For each of 10 crystals of space group R-3m, the table shows the Fermi velocity and mean nearest-neighbour distance. These figures were computed with LDA, using CP2K 2026.2.

<table>
<tr><th>crystal</th><th>mean Fermi velocity (×10⁵ m/s)</th><th>mean nearest-neighbour distance (Å)</th></tr>
<tr><td>V2CO</td><td>4.43</td><td>2.0161</td></tr>
<tr><td>MgCdTe2</td><td>4.27</td><td>2.9727</td></tr>
<tr><td>ZrTiN2</td><td>7.00</td><td>2.1524</td></tr>
<tr><td>NaVSe2</td><td>1.04</td><td>2.6265</td></tr>
<tr><td>Cd2TeSe</td><td>4.97</td><td>2.8600</td></tr>
<tr><td>NiGe</td><td>4.32</td><td>2.4433</td></tr>
<tr><td>LaNi2Si</td><td>4.24</td><td>2.4674</td></tr>
<tr><td>AgSn</td><td>13.08</td><td>2.8924</td></tr>
<tr><td>MgTe2</td><td>3.75</td><td>2.8419</td></tr>
<tr><td>GaInTe2</td><td>9.64</td><td>2.9562</td></tr>
</table>

Between the Fermi velocity and the mean nearest-neighbour distance, this table shows no clear connection.